**Computed maximum shift of a host atom, maximum atomic spin moment and maximum gap near the Fermi level of phosphorus vacancies in crystals that contain phosphorus**

All values in the following table come from r2SCAN calculations in VASP and give the maximum shift of a host atom, maximum atomic spin moment and maximum gap near the Fermi level of 7 phosphorus vacancies in crystals that contain phosphorus.

```
crystal    crystal structure                                     defect  max. shift of a host atom (Å)  max. spin moment of an atom (μB)  max. gap near the Fermi level (eV)
Al4As3P                P-43m                P vacancy, cell of 31 atoms                            0.1                              0.05                                1.40
Al2AsP                   R3m                P vacancy, cell of 27 atoms                            0.5                              0.06                                1.15
Al3GaInP5                R3m  P vacancy (site 2 of 5), cell of 29 atoms                            0.3                              0.07                                0.53
Al3SbP2                   Cc  P vacancy (site 2 of 2), cell of 35 atoms                            0.5                              0.08                                0.28
MoPO5                   P4/n                P vacancy, cell of 27 atoms                            0.2                              0.14                                2.97
B6P5N                     Cm  P vacancy (site 3 of 3), cell of 35 atoms                            0.2                              0.24                                0.67
KNiPS4              P4_2/mnm                P vacancy, cell of 27 atoms                            1.6                              0.44                                0.47
```

Of all the crystals in the table, the P vacancy in KNiPS4 has the largest maximum shift of a host atom at 1.6 Å, while the P vacancy in Al4As3P has the smallest at 0.1 Å. On the whole, the maximum shift of a host atom runs against the maximum gap near the Fermi level: where the maximum gap near the Fermi level is larger, the maximum shift of a host atom tends to be smaller. One exception to this is the P vacancy in Al2AsP, which has a larger maximum gap near the Fermi level than the P vacancy in Al3GaInP5 (1.15 eV against 0.53 eV), yet its maximum shift of a host atom of 0.5 Å is larger than the 0.3 Å of the P vacancy in Al3GaInP5.